## Worked example with point defects in crystals that contain hafnium: maximum gap near the Fermi level and maximum atomic spin moment

Here we look at 11 point defects in crystals that contain hafnium. For each one, the table gives the maximum gap near the Fermi level and maximum atomic spin moment as calculated with HSEsol using VASP. These calculations start from structures that had already been relaxed with r2SCAN.

| crystal | crystal structure | defect | max. gap near the Fermi level (eV) | max. spin moment of an atom (μB) |
|---|---|---|---|---|
| Zr2HfTiO8 | I-42m | F-doped, cell of 24 atoms | 2.92 | 0.88 |
| HfTiO4 | Pmc2_1 | Hf interstitial, cell of 25 atoms | 3.22 | 0.72 |
| BaHf2PbO6 | Pmm2 | 16.7% N | 1.12 | 0.58 |
| HfSn3O8 | Pmmm | Sn vacancy (site 3 of 3), cell of 23 atoms | 1.70 | 0.54 |
| HfO2 | rutile | 12.5% F | 4.40 | 0.36 |
| RbHf2GaO6 | P4/mmm | Ga-on-Hf antisite, cell of 30 atoms | 2.30 | 0.36 |
| Hf3N4 | I-43d | N interstitial, cell of 29 atoms | 1.01 | 0.29 |
| Hf3SnO8 | Immm | Al-doped, cell of 24 atoms | 3.53 | 0.25 |
| Zr3HfO8 | P-42m | 16.7% Y | 5.45 | 0.07 |
| HfGe5N8 | I-4 | Al-doped, cell of 28 atoms | 2.91 | 0.07 |
| HfTi3O8 | C222 | O vacancy (site 1 of 3), cell of 35 atoms | 2.88 | 0.00 |

A quick scan shows that the maximum gap near the Fermi level ranges from 1.01 eV for the N interstitial in Hf3N4 up to 5.45 eV for Zr3HfO8 with 16.7% Y. Next, look at maximum gap near the Fermi level against maximum atomic spin moment. Here the values do not follow any clear pattern. Look at F-doped Zr2HfTiO8 next to Al-doped HfGe5N8. Both have about the same maximum gap near the Fermi level (2.92 eV against 2.91 eV), but the maximum atomic spin moment is 0.88 μB for F-doped Zr2HfTiO8 and 0.07 μB for Al-doped HfGe5N8.